# Calculated volume per atom and density of crystals that contain aluminium

For 11 crystals that contain aluminium, the volume per atom and density given in the table were obtained from revPBE calculations performed with VASP. Unlike the other columns, the mean atomic mass was obtained from the formula rather than from the calculations.

| crystal | structure | volume per atom (Å³) | density (g/cm³) | mean atomic mass (u) |
|---|---|---|---|---|
| AlAs | zinc blende | 23.92 | 3.54 | 50.95 |
| TiAl | CsCl type | 16.46 | 3.78 | 37.42 |
| AlP | zinc blende | 21.14 | 2.28 | 28.98 |
| AlNi | CsCl type | 12.31 | 5.78 | 42.84 |
| ScAl | CsCl type | 19.71 | 3.03 | 35.97 |
| TiAl | WC type | 17.00 | 3.66 | 37.42 |
| AlNi3 | Cu3Au type | 11.57 | 7.29 | 50.77 |
| Al2O3 | R-3c | 8.87 | 3.82 | 20.39 |
| Al2Cu | P4/mmm | 16.67 | 3.90 | 39.17 |
| AlP | CsCl type | 15.32 | 3.14 | 28.98 |
| ScAl3 | Cu3Au type | 17.60 | 2.97 | 31.48 |

The volume per atom tends to decrease as the density increases, so that crystals whose density is higher mostly show a smaller volume per atom. For AlAs and ScAl3 the tendency does not hold. With 3.54 g/cm³, the density of AlAs is higher than the 2.97 g/cm³ of ScAl3, yet its volume per atom, 23.92 Å³, is larger than 17.60 Å³.

The atoms of AlAs are heavier on average than those of ScAl3 (50.95 u against 31.48 u), and this outweighs the larger volume per atom of AlAs, so that AlAs is the denser of the two. While the density hardly differs between TiAl (CsCl type) (3.78 g/cm³) and Al2O3 (3.82 g/cm³), the volume per atom does, being 16.46 Å³ for the former and 8.87 Å³ for the latter.